**Elastic constant C12 and minimum optical phonon frequency calculated for crystals of space group R-3m**

All values of elastic constant C12 and minimum optical phonon frequency in this table come from PET-MAD-S 1.6 calculations performed with UPET on 13 crystals of space group R-3m.

```
crystal	C12 (GPa)	min. optical phonon at Γ (cm⁻¹)
Ta2Nb3C5	130	75.78
TaMoSi2	107	70.83
NaAsF4	72	-250.94
Hf2GaC	65	105.78
LiAgH2	56	-232.37
Sr3Bi2O8	46	-113.18
Y4GaSb	46	63.19
Na3Li2F5	45	83.42
Ag4AsBr	41	-34.61
BaCaCl2F2	38	31.93
Li4AsF	22	-219.56
Cs2ClF	12	51.30
CsRbH2	4	51.46
```

Of all entries, NaAsF4 has the lowest minimum optical phonon frequency at -250.94 cm⁻¹, whereas Hf2GaC reaches 105.78 cm⁻¹, the highest minimum optical phonon frequency listed. For these entries, knowing the minimum optical phonon frequency does not allow the elastic constant C12 to be judged in any clear way. A mean minimum optical phonon frequency of -168.37 cm⁻¹ is found for the 3 entries that contain arsenic, while the remaining entries give 18.81 cm⁻¹. By convention, the phonon frequencies below report imaginary modes as negative numbers, and these mark the structure as unstable in this form.